Crystals of three elements compared by formation energy and minimum direct gap

Calculations with PBE in VASP give the formation energy and minimum direct gap of the 19 crystals of three elements collected in the table. The mean atomic mass is not a result of the calculations. It follows directly from the chemical formula.

| crystal | formation energy (eV/atom) | minimum direct gap (eV) | mean atomic mass (u) |
|---|---|---|---|
| InBN2 (Cm) | 0.1040 | 0.79 | 38.41 |
| Si2PbN4 (Pm) | −0.1228 | 0.80 | 45.63 |
| LiAu7O4 (C2/m) | −0.1985 | 0.38 | 120.81 |
| Al3Sb2As (P-4m2) | −0.2442 | 0.75 | 66.56 |
| Al2SbP (Cm) | −0.3452 | 0.93 | 51.67 |
| Al3SbP2 (Cc) | −0.4354 | 1.23 | 44.11 |
| LiAuS2 (C2/c) | −0.4386 | 0.65 | 67.01 |
| LiAg3Cl4 (P-43m) | −0.8163 | 1.96 | 59.04 |
| MgZn3Se4 (Pmm2) | −0.8356 | 1.43 | 67.04 |
| AlAuO3 (C2/c) | −1.3363 | 1.71 | 54.39 |
| Si2N2O (Imm2) | −1.6096 | 4.69 | 20.04 |
| HfSn3O8 (P-4m2) | −1.9929 | 1.22 | 55.22 |
| WSiO5 (I4mm) | −2.1886 | 1.72 | 41.70 |
| LiBO2 (I-42d) | −2.4044 | 7.46 | 12.44 |
| NbPO5 (P4/nmm) | −2.5107 | 3.51 | 29.12 |
| Ce3SnO8 (P4/mmm) | −2.8929 | 1.35 | 55.59 |
| Zr3SiO8 (P-4m2) | −2.9304 | 1.64 | 35.81 |
| BaCdF4 (R-3m) | −2.9602 | 4.08 | 54.29 |
| HfTiO4 (P-4m2) | −3.1783 | 2.39 | 48.39 |

The highest formation energy in the table belongs to InBN2, at 0.1040 eV/atom, and the lowest to HfTiO4, at −3.1783 eV/atom. By and large, the formation energy falls as the minimum direct gap rises in this table, so that a larger minimum direct gap usually means a lower formation energy. Not every pair fits, however. For Si2N2O and Zr3SiO8 the minimum direct gap is 4.69 eV and 1.64 eV, and the formation energy is −1.6096 eV/atom and −2.9304 eV/atom, so the larger minimum direct gap here goes with the higher formation energy. Another counter-example is provided by LiAg3Cl4 and Ce3SnO8. Of the two, LiAg3Cl4 has the larger minimum direct gap (1.96 eV against 1.35 eV), but its formation energy (−0.8163 eV/atom) is higher than that of Ce3SnO8 (−2.8929 eV/atom). If we separate the 10 crystals that contain oxygen from the rest, we find a mean formation energy of −2.1243 eV/atom for them and of −0.6771 eV/atom for the others.